## Calculated mean nearest-neighbour distance, Debye temperature and longitudinal speed of sound of crystals that contain aluminium

We consider 9 crystals that contain aluminium. Their mean nearest-neighbour distance, Debye temperature and longitudinal speed of sound were calculated at the PET-OMat-S+D3(BJ) level with UPET 0.3.1 and are listed in the table.

| crystal | structure | mean nearest-neighbour distance (Å) | elastic Debye temperature (K) | longitudinal speed of sound (km/s) |
|---|---|---|---|---|
| Al3In3Bi3AsP2 | Cm | 2.520 | 225.16 | 3.82 |
| MgZn2Al3Sb3Te3 | Cm | 2.651 | 241.43 | 4.15 |
| GaAlSb2 | Cm | 2.657 | 264.36 | 4.28 |
| SrAlInS4 | Ama2 | 2.404 | 291.88 | 4.42 |
| Al5Ga3Sb2As6 | Cm | 2.480 | 328.87 | 5.07 |
| AlInS3 | R3c | 2.417 | 356.61 | 5.65 |
| Al6SbAs3P2 | Cm | 2.420 | 389.57 | 6.01 |
| Nb3Al3N8 | Pm | 1.903 | 451.76 | 6.81 |
| ScAlInN3 | Cm | 1.986 | 513.02 | 7.03 |

Sorted by Debye temperature, the crystals appear in exactly the same order as when sorted by longitudinal speed of sound, without exception.

The calculations say nothing about whether all of these crystals can be made, and several of them exist so far only on paper.